Table of surface energy and density of states near the Fermi level for films that contain molybdenum

All values in the table below are results of calculations with PBE in Quantum ESPRESSO. They give the surface energy and density of states near the Fermi level of 11 films that contain molybdenum.

| crystal | crystal structure | film | surface energy (J/m²) | DOS within 0.2 eV of the Fermi level (states/eV per atom) |
|---|---|---|---|---|
| W2MoSi6(001) | Fmmm | 13.7 Å | 2.29 | 0.4 |
| Mo2N(10-10) | P6_3/mmc | 5.0 Å | 2.54 | 0.6 |
| TaMoN(100) | P4/nmm | 6.2 Å | 3.08 | 0.7 |
| WMoSi4(100) | Cmmm | 4.6 Å | 2.18 | 0.7 |
| TaW2Mo2(010) | Fmm2 | 9.1 Å | 2.92 | 0.8 |
| Ta2WMo2(010) | Cm | 9.1 Å | 2.81 | 0.9 |
| WMo(001) | P2_1/m | 5.2 Å | 2.97 | 1.1 |
| WMo4(100) | C2/m | 6.5 Å | 3.08 | 1.1 |
| TiNbMo2(010) | Imm2 | 8.9 Å | 2.38 | 1.1 |
| Nb2WMo(010) | Cmm2 | 4.6 Å | 2.58 | 1.3 |
| Pt2Mo(001) | Immm | 4.2 Å | 2.41 | 2.0 |

No systematic dependence of the density of states near the Fermi level on the surface energy can be discerned among the crystals listed.